### The net spin moment per atom and work function of films with (11-20) faces from calculation

I ran PBE calculations in SIESTA for 11 films with (11-20) faces, and the table gives their net spin moment per atom and work function. The geometries come from a prior relaxation carried out with PBEsol.

```
crystal            crystal structure   film  net moment per atom (μB)  work function (eV)
Mn3Cd2Te5(11-20)                 R3m  6.8 Å                       1.5               4.660
MgNiO2(11-20)                   R-3m  6.0 Å                       0.5               3.773
CoNiCu(11-20)                   P3m1  6.2 Å                       0.8               4.080
FeNi(11-20)                     R-3m  3.7 Å                       1.8               3.794
CrCuS2(11-20)                    R3m  6.9 Å                       0.8               4.798
Mn2NiAuSb2(11-20)                R3m  4.3 Å                       1.5               4.222
Co3Ge2(11-20)                  P-6m2  7.8 Å                       0.5               4.632
Cr3Te2Se(11-20)                P-6m2  3.8 Å                       2.0               4.171
Co2Ni2Pt(11-20)                  R3m  3.9 Å                       1.1               4.259
TiCrSe2(11-20)                 P-3m1  7.1 Å                       1.0               4.114
CoRh(11-20)                  WC type  7.8 Å                       1.3               4.060
```

Knowing the work function of a crystal in this set says little about its net spin moment per atom. A pair with almost equal work function is Mn3Cd2Te5(11-20) and Co3Ge2(11-20), at 4.660 eV and 4.632 eV. Their net spin moment per atom differs clearly, at 1.5 μB and 0.5 μB.